Table of volume per atom and minimum direct gap for crystals of two elements

This table records the volume per atom and minimum direct gap calculated for 13 crystals of two elements. SIESTA 5.4.2 was used with PW91 throughout.

<table>
<tr><th>crystal</th><th>volume per atom (Å³)</th><th>minimum direct gap (eV)</th></tr>
<tr><td>Si7Ge5 (P3m1)</td><td>22.10</td><td>0.34</td></tr>
<tr><td>BeO (wurtzite)</td><td>6.98</td><td>7.48</td></tr>
<tr><td>Si3N4 (P6_3/m)</td><td>10.71</td><td>4.30</td></tr>
<tr><td>CO2 (C2)</td><td>9.35</td><td>7.29</td></tr>
<tr><td>SiO2 (P6_3/mmc)</td><td>17.65</td><td>5.95</td></tr>
<tr><td>NaCl (CsCl type)</td><td>21.09</td><td>4.59</td></tr>
<tr><td>Na2S (P6_3/mmc)</td><td>20.94</td><td>1.65</td></tr>
<tr><td>AlP (wurtzite)</td><td>21.16</td><td>2.36</td></tr>
<tr><td>SbO2 (C2/c)</td><td>13.48</td><td>1.92</td></tr>
<tr><td>NaF (CsCl type)</td><td>11.59</td><td>6.10</td></tr>
<tr><td>WO3 (P4/nmm)</td><td>14.32</td><td>0.45</td></tr>
<tr><td>SnO2 (P3_221)</td><td>16.97</td><td>1.64</td></tr>
<tr><td>CO2 (P3_221)</td><td>7.37</td><td>6.12</td></tr>
</table>

The calculated volume per atom was largest for Si7Ge5 (22.10 Å³) and smallest for BeO (6.98 Å³). Where the minimum direct gap was larger, the volume per atom was usually smaller. One counterexample was NaCl, whose minimum direct gap of 4.59 eV was larger than that of WO3, at 0.45 eV. Its volume per atom, 21.09 Å³, was nevertheless larger than the 14.32 Å³ found for WO3. Another exception concerned SiO2 and SbO2. Although SiO2 had the larger minimum direct gap, at 5.95 eV against 1.92 eV, its volume per atom was larger, at 17.65 Å³ against 13.48 Å³ for SbO2. A mean volume per atom of 12.30 Å³ was found for the 7 crystals that contain oxygen, compared with 17.93 Å³ for the remaining ones.